### Minimum direct gap and electron affinity computed for films that contain gallium

Here are 13 films that contain gallium with their minimum direct gap and electron affinity. The values were calculated with PBE, using GPAW. For the crystal structures, a relaxation with another method, PBEsol, was done first.

```
crystal,crystal structure,film,minimum direct gap (eV),electron affinity (eV)
GaInN2(11-20),–,"8 Å, In at the surface",0.803,4.6
AlGaIn2P4(010),Cm,6.0 Å,1.147,4.3
AlGa3Sb4(010),Cm,10.8 Å,0.604,4.1
GaAs(110),zinc blende,10.0 Å,1.125,4.0
GaInP2(11-20),R3m,8.0 Å,1.635,4.0
Ga3SbAs2(010),Imm2,18.6 Å,0.564,4.0
GaIn2AsP2(11-20),P3m1,8.2 Å,1.292,3.9
Ga2O3(0001),R-3c,4.5 Å,2.451,3.8
AlGaO3(100),C2/m,11.8 Å,3.337,3.8
Al3GaP4(010),Cm,3.9 Å,2.290,3.8
GaInAsP(11-20),R3m,4.1 Å,1.903,3.6
GaAlN2(11-20),P3m1,9.4 Å,2.390,3.4
Al3GaO6(0001),–,"9 Å, Ga at the surface",3.962,2.3
```

On the whole, the electron affinity goes down as the minimum direct gap goes up: where the minimum direct gap is larger, the electron affinity is mostly smaller. An example that does not fit is AlGaIn2P4(010), whose minimum direct gap of 1.147 eV is larger than the 0.564 eV of Ga3SbAs2(010), while its electron affinity, at 4.3 eV, is larger than the 4.0 eV of Ga3SbAs2(010).

Al3GaO6(0001) has the largest minimum direct gap in the table, at 3.962 eV. The smallest minimum direct gap belongs to Ga3SbAs2(010), at 0.564 eV. The 3 crystals that contain oxygen have a mean minimum direct gap of 3.250 eV, the others one of 1.375 eV.